Here you find 16 point defects in crystals that contain tin with their defect formation energy, outward shift of the neighbours and maximum shift of a host atom, each calculated with r2SCAN in the unnamed plane-wave code.

```
crystal     crystal structure                                                                                              defect  defect formation energy (eV)  mean outward shift of neighbours (Å)  max. shift of a host atom (Å)
Ge2Sn3                   R-3m                                                         Sn vacancy (next to 4 Sn), cell of 29 atoms                          1.55                                  -0.5                           0.61
Si4Sn3C3                  R3m                                                   C-on-Si antisite (next to 4 Si), cell of 30 atoms                          0.24                                  -0.3                           0.35
SrSnS3                   Pnma                                                          S vacancy (next to 2 Sn), cell of 39 atoms                          1.88                                  -0.2                           0.80
CdCu2SnS4               I-42m                                                                        Cd vacancy, cell of 31 atoms                          2.28                                  -0.2                           0.15
SiGe2SnO8                  P1                                                   Si-on-Ge antisite (site 1 of 2), cell of 36 atoms                         -3.74                                  -0.1                           0.17
Si2Ge7Sn                  R3m                                                                 Ge-on-Sn antisite, cell of 40 atoms                         -0.38                                  -0.1                           0.15
CuAu5Sn6                P-3m1                                                          Au vacancy (site 3 of 3), cell of 35 atoms                          0.48                                  -0.1                           0.15
Cu2HgSnSe4              I-42m                                                                        Cu vacancy, cell of 31 atoms                          0.50                                  -0.1                           0.13
SiGeSn2O8                Cmm2                                                           O vacancy (site 3 of 4), cell of 23 atoms                          4.20                                  -0.1                           0.33
SnPb5Se2S4               Cmmm                                                   Sn-on-Se antisite (site 1 of 2), cell of 24 atoms                          2.66                                   0.0                           0.12
Zn2SnO4                spinel                                                                 Zn-on-Sn antisite, cell of 28 atoms                          3.48                                   0.0                           0.05
Si3GeSn2N8                 Pm                                                           N vacancy (site 3 of 8), cell of 27 atoms                          3.76                                   0.0                           0.17
AlCu3Ag3Sn                 Pm                                                   Al-on-Cu antisite (site 3 of 3), cell of 32 atoms                         -0.07                                   0.0                           0.19
Si2GeSnC2               I-4m2                                                                 Ge-on-Si antisite, cell of 30 atoms                          0.49                                   0.1                           0.09
Si2Ge3Sn                I-4m2  Sn-on-Ge antisite (next to 2 Si and 2 Sn), +1% biaxial strain in the (001) plane, cell of 54 atoms                          0.38                                   0.1                           0.12
Si6GeSn3C2                 P3                                                          Si vacancy (site 2 of 2), cell of 35 atoms                          3.20                                   0.4                           0.44
```

The outward shift of the neighbours goes up and down with no clear dependence on the defect formation energy. Of all entries, the O vacancy in SiGeSn2O8 shows the highest defect formation energy (4.20 eV) and the Si-on-Ge antisite in SiGe2SnO8 the lowest (-3.74 eV). For the defect energies, we use neutral defects and exchange atoms with the pure elements.